Below are calculated values of the density of states near the Fermi level and work function for 6 films with (11-20) faces. The method is BEEF-vdW, and the program is VASP 6.6.1. The geometry of each crystal was relaxed beforehand, using r2SCAN.

| crystal | crystal structure | film | DOS within 0.2 eV of the Fermi level (states/eV per atom) | work function (eV) |
|---|---|---|---|---|
| Zr2TaSiC4(11-20) | P3m1 | 5.1 Å | 0.37 | 3.781 |
| Pd2Te3(11-20) | R-3 | 10.6 Å | 0.50 | 5.129 |
| TiTaCN(11-20) | R3m | 4.6 Å | 0.51 | 4.112 |
| VGe2(11-20) | P6_222 | 4.0 Å | 0.72 | 4.652 |
| Ti2CoNi2Si4(11-20) | P3m1 | 3.8 Å | 0.77 | 4.462 |
| ScInCu(11-20) | P6_3/mmc | 4.5 Å | 1.21 | 4.247 |

At the top of the range in density of states near the Fermi level stands ScInCu(11-20), with 1.21 states/eV per atom. At the bottom stands Zr2TaSiC4(11-20), with 0.37 states/eV per atom. In this table, the density of states near the Fermi level and the work function show no clear relation.